**Volume per atom and band gap of crystals of space group R3 that contain germanium: calculated values**

Calculations with PBEsol in VASP 6.6.1 were made for 8 crystals of space group R3 that contain germanium, and the volume per atom and band gap obtained from them are listed below. As a rule, PBEsol underestimates band gaps compared with measurement.

| crystal | volume per atom (Å³) | band gap (eV) |
|---|---|---|
| Mg2ZrGeO6 | 10.557 | 4.032 |
| Cd2WGeO6 | 13.484 | 1.488 |
| Zn2Ge2N3Cl3 | 14.483 | 1.289 |
| Cd2Ge2N3Cl3 | 16.496 | 1.085 |
| Hg2Ge2N3Cl3 | 17.042 | 0.305 |
| TiNi8Si6Ge | 11.626 | 0.000 |
| Cu2GeSnO6 | 10.333 | 0.000 |
| Fe3MoGe4 | 13.146 | 0.000 |

The band gap decreased step by step along the series Zn2Ge2N3Cl3 1.289 eV, Cd2Ge2N3Cl3 1.085 eV, Hg2Ge2N3Cl3 0.305 eV, in which one element moved down its group and nothing else changed. No clear relation between the volume per atom and the band gap appeared in this table.